# Calculated volume per atom, formation energy and band gap of crystals that contain oxygen

For 11 crystals that contain oxygen, the volume per atom, formation energy and band gap were calculated with RPBE in VASP, and the results are collected in the table.

\begin{tabular}{lrrr}
\hline
crystal & volume per atom (Å³) & formation energy (eV/atom) & band gap (eV) \\
\hline
CeO2 (fluorite) & 13.91 & -3.2899 & 1.80 \\
Al2O3 (R3m) & 9.48 & -2.7356 & 3.96 \\
Sc2SeO2 (I4/mmm) & 15.54 & -2.7066 & 1.19 \\
NaLaO2 (I4\_1/amd) & 17.16 & -2.5784 & 3.27 \\
KNbO3 (cubic perovskite) & 13.35 & -2.3593 & 1.49 \\
Mg2CdO3 (P3m1) & 14.15 & -1.9227 & 1.10 \\
Ti2N2O (Cmc2\_1) & 17.08 & -1.7233 & 2.03 \\
WMo2TeO12 (P4) & 14.03 & -1.5282 & 0.46 \\
SnO2 (rutile) & 12.86 & -1.5022 & 0.52 \\
BaCa2PbO (P4/mmm) & 28.48 & -1.2939 & 0.00 \\
Zn2CdO3 (P3m1) & 14.34 & -1.1400 & 0.16 \\
\hline
\end{tabular}

Of the crystals in the table, Zn2CdO3 has the highest formation energy at −1.1400 eV/atom, and CeO2 has the lowest, at −3.2899 eV/atom. Crystals with a larger band gap tend to have a lower formation energy. One counterexample is Ti2N2O, whose band gap of 2.03 eV is larger than that of Sc2SeO2 (1.19 eV), although its formation energy, −1.7233 eV/atom, is higher than the −2.7066 eV/atom of Sc2SeO2.

Measured band gaps are usually larger than those obtained with RPBE.